Computed degree of spin polarisation near the Fermi level, maximum atomic spin moment and volume per atom for a set of crystals that contain iron

We calculated the degree of spin polarisation near the Fermi level, maximum atomic spin moment and volume per atom of 8 crystals that contain iron with PBE in VASP. The results are collected in the table below.

```
crystal             degree of spin polarisation (%)  max. spin moment of an atom (μB)  volume per atom (Å³)
MnFeNi2 (P4mm)                                 28.8                              2.26                 11.00
Fe2Ni3 (Immm)                                  62.9                              2.68                 11.23
MnFeCo2 (Cmm2)                                 14.1                              2.56                 11.32
FeCu3 (Fm-3m)                                  47.1                              2.81                 12.10
Fe2Ni2PdPt3 (Pmm2)                             55.8                              3.17                 13.70
FePt (WC type)                                 55.5                              2.88                 14.07
Mn3Fe2Pt3 (P-4m2)                              23.7                              3.48                 14.25
FeSe (rock salt)                               75.0                              3.01                 17.13
```

As a rule of thumb for this table, the larger the maximum atomic spin moment, the larger the volume per atom. Not every pair of crystals follows it. The tendency does not hold for Fe2Ni3 and MnFeCo2. For Fe2Ni3, the maximum atomic spin moment is 2.68 μB and the volume per atom is 11.23 Å³. For MnFeCo2, they are 2.56 μB and 11.32 Å³. So Fe2Ni3 has the larger maximum atomic spin moment but the smaller volume per atom.

Compared with measurements, PBE usually overestimates volumes slightly and so underestimates densities slightly.